### Crystals of space group Cmmm: density, lattice parameter c and lattice parameter b

This table gives calculated density, lattice parameter c and lattice parameter b for 10 crystals of space group Cmmm. The method is BLYP, and the calculations were done in VASP 6.6.1. No calculation lies behind the mean atomic mass. It follows directly from the formula.

```
crystal  mean atomic mass (u)  density (g/cm³)  c (Å)   b (Å)
ZrTi3C4                    35              5.2   3.18  8.9732
Zr3VC4                     47              6.2   3.29  9.2503
Zr3NbC4                    52              6.6   3.32  9.3995
ZrNb3C4                    52              7.2   3.24  9.1806
HfGeO4                     53              7.5   3.11  6.7713
HfWO4                      71              9.4   3.12  7.0220
ZrHf3C4                    84             10.7   3.33  9.4311
ZrTa3C4                    85             11.8   3.24  9.1711
HfMo2N                     96             10.5   3.19  8.4104
HfW2N                     140             15.2   3.16  8.3389
```

The lattice parameter c mostly follows the lattice parameter b. A larger lattice parameter b usually comes with a larger lattice parameter c. Not every crystal fits. ZrTi3C4 has the larger lattice parameter b (8.9732 Å, against 8.4104 Å for HfMo2N) but the smaller lattice parameter c (3.18 Å, against 3.19 Å). Splitting the table helps here. The 6 crystals that contain zirconium have a mean lattice parameter c of 3.27 Å, the others one of 3.15 Å. The lattice parameter c ranges from 3.11 Å for HfGeO4 to 3.33 Å for ZrHf3C4.